# Computed bulk modulus, elastic constant C44 and volume per atom across crystals that contain lanthanum

The table below lists the bulk modulus, elastic constant C44 and volume per atom of 14 crystals that contain lanthanum, all calculated with PET-OMat-S in UPET.

```
crystal        structure  bulk modulus (GPa)  C44 (GPa)  volume per atom (Å³)
LaCeCo2Si2          P4mm                  77      49.33                19.368
La2ZnAg           P4/mmm                  45      25.78                27.302
LaYGa4Rh6         P6/mmm                 141      69.91                17.575
Ca2LaFeO6            R-3                 103      42.07                13.655
NaLaW2Se8            I-4                  30       8.26                28.815
LaPd3Pt2          P6/mmm                 139      53.81                18.911
LaPtBi      half-Heusler                  78      29.44                28.210
La3AlGe            Pm-3m                  35      14.14                37.533
LaIn2N3            P-3m1                 140      52.92                14.781
La2MgAu2Sn          P3m1                  56      23.07                26.761
LaMgTl             P-62m                  45      40.06                28.892
LaNdCrGa6          F-43m                  68      17.42                19.948
LaCeH6              R-3m                  71      24.87                10.502
La3ScAg4           Im-3m                  54      22.18                26.275
```

As a rule, elastic constant C44 and bulk modulus rise together in this table. Not every pair fits. With an elastic constant C44 of 25.78 GPa, La2ZnAg is ahead of LaNdCrGa6 at 17.42 GPa, but its bulk modulus of 45 GPa is lower than the 68 GPa of LaNdCrGa6.

A further case is LaMgTl set beside LaCeH6. Here the higher elastic constant C44 belongs to LaMgTl, 40.06 GPa against 24.87 GPa, yet LaMgTl comes out with a bulk modulus of 45 GPa, which is lower than the 71 GPa of LaCeH6. LaYGa4Rh6 tops the list for bulk modulus with 141 GPa, while NaLaW2Se8 comes last with 30 GPa.